For 14 crystals of two elements we have calculated the Young's modulus and mean nearest-neighbour distance with SevenNet-0, using SevenNet, and the results are collected in the following table. The mean atomic mass in the table is not a result of the calculations. It follows directly from the formula.

```
crystal  structure  mean atomic mass (u)  Young's modulus (GPa)  mean nearest-neighbour distance (Å)
LaIn     CsCl type                126.86                   15.5                                 3.43
NiBi2         C2/m                158.88                   25.6                                 2.72
LaZn     CsCl type                102.14                   37.2                                 3.26
BaSe     rock salt                108.15                   51.3                                 3.33
CoAg2    CdI2 type                 91.56                   76.6                                 2.73
Pd4B3         C2/c                 65.44                   99.3                                 2.09
NbW           Cmmm                138.37                  116.6                                 2.81
Cu5Pt3        P2/m                112.87                  158.2                                 2.61
CoW           R-3m                121.39                  158.5                                 2.61
CrBe12      I4/mmm                 12.32                  161.2                                 2.14
Ni3Ir         R-3m                 92.07                  205.1                                 2.51
CoSi         P2_13                 43.51                  251.0                                 2.31
TaC      NiAs type                 96.48                  330.1                                 2.28
SiO2      P4_2/mnm                 20.03                  509.4                                 1.78
```

The Young's modulus spans a range from 15.5 GPa for LaIn up to 509.4 GPa for SiO2. As a broad tendency, the crystals with the higher Young's modulus are those with the smaller mean nearest-neighbour distance, but the tendency admits exceptions. Compare Ni3Ir with Pd4B3. The Young's modulus is 205.1 GPa for Ni3Ir and 99.3 GPa for Pd4B3, so that of Ni3Ir is higher. Even so, the mean nearest-neighbour distance of Ni3Ir, 2.51 Å, is larger than that of Pd4B3, 2.09 Å. The same kind of exception appears when BaSe is set beside NiBi2. Here BaSe has the higher Young's modulus (51.3 GPa, compared with 25.6 GPa), and yet its mean nearest-neighbour distance is larger (3.33 Å, compared with 2.72 Å).